The table lists the gap between filled and empty levels and distance to the site's neighbours of 12 aluminium-doped crystals that contain phosphorus, calculated with PBE in VASP.

```
crystal     crystal structure                                                             defect  gap between filled and empty levels (eV)  mean distance to neighbours (Å)
Ga7AsP6                  Imm2                                         Al-doped, cell of 28 atoms                                      1.32                            2.386
Ga6AsP5                    R3                                         Al-doped, cell of 24 atoms                                      1.22                            2.390
B3PN2                      Cm                                         Al-doped, cell of 36 atoms                                      0.80                            1.766
Ga2AsP                    R3m                                         Al-doped, cell of 28 atoms                                      0.79                            2.431
Ga4As3P                  P3m1                                         Al-doped, cell of 32 atoms                                      0.47                            2.445
InBP2                   P-4m2                                         Al-doped, cell of 32 atoms                                      0.38                            2.419
GaInAsP                  Pmm2  Al-doped, −1% biaxial strain in the (100) plane, cell of 32 atoms                                      0.33                            2.445
In4AsP3                   R3m                                         Al-doped, cell of 32 atoms                                      0.15                            2.443
Mg2CdAsP                 P3m1                                         Al-doped, cell of 30 atoms                                      0.00                            2.486
GaIn5As4P2                 Cm                                         Al-doped, cell of 24 atoms                                      0.00                            2.469
ZnSnAsP                  Pmm2                                         Al-doped, cell of 32 atoms                                      0.00                            2.453
In4SbAsP2                 R3m                                         Al-doped, cell of 32 atoms                                      0.00                            2.549
```

- Although Al-doped Ga2AsP and Al-doped In4AsP3 were nearly equal in distance to the site's neighbours (2.431 Å, 2.443 Å), the gap between filled and empty levels was 0.79 eV for Al-doped Ga2AsP and 0.15 eV for Al-doped In4AsP3.
- Crystals with a larger distance to the site's neighbours mostly had a smaller gap between filled and empty levels.
- A counterexample was Al-doped Ga4As3P compared with Al-doped In4AsP3. Its distance to the site's neighbours of 2.445 Å exceeded the 2.443 Å of Al-doped In4AsP3, but its gap between filled and empty levels of 0.47 eV was larger than the 0.15 eV of Al-doped In4AsP3.
- Averaged over the 5 crystals that contain indium, the gap between filled and empty levels was 0.17 eV, compared with 0.66 eV for the others.